**Calculated minimum direct gaps for crystals of space group P-1**

The table below covers 6 crystals of space group P-1. The minimum direct gaps in it were calculated with HSE06@PBE, using GPAW 26.7.0. We took the structures as relaxed with PBE+D3(BJ) and then ran the calculations on them. The mean atomic mass column is just worked out from the formula of each crystal.

| crystal | mean atomic mass (u) | minimum direct gap (eV) |
|---|---|---|
| Re3Te2Se2Br | 131 | 1.45 |
| BiPF10 | 36 | 3.92 |
| RbBH8O7 | 13 | 6.18 |
| KBH8O7 | 10 | 6.27 |
| NaBH8O7 | 9 | 6.32 |
| LiBH8O7 | 8 | 6.38 |

Sorting by mean atomic mass gives the same sequence as sorting by minimum direct gap, only backwards, all the way through. If we go down the group in the series LiBH8O7 6.38 eV, NaBH8O7 6.32 eV, KBH8O7 6.27 eV, RbBH8O7 6.18 eV, the minimum direct gap keeps falling. For minimum direct gap, the two ends are LiBH8O7 at 6.38 eV and Re3Te2Se2Br at 1.45 eV.